## Effective electron mass and band gap of crystals that contain bismuth

The effective electron mass and band gap shown here for 7 crystals that contain bismuth were not measured but calculated, with r2SCAN as implemented in the unnamed plane-wave code.

| crystal | structure | electron mass (mₑ) | band gap (eV) |
|---|---|---|---|
| V4Fe4Bi3Sb | P-43m | 0.64 | 0.6 |
| NbPb2BiO6 | Amm2 | 0.59 | 2.0 |
| Al4Bi2O9 | Pbam | 0.58 | 3.3 |
| YAl2BiO6 | R32 | 0.38 | 3.2 |
| YBiSbBrO4 | I4/mmm | 0.26 | 1.4 |
| KTl2Bi3S6 | C2/m | 0.23 | 1.1 |
| NaMgBi | P4/nmm | 0.07 | 0.7 |

The effective electron mass ranged from 0.07 mₑ for NaMgBi to 0.64 mₑ for V4Fe4Bi3Sb. The values in the table gave no indication that the band gap depended on the effective electron mass in a systematic way.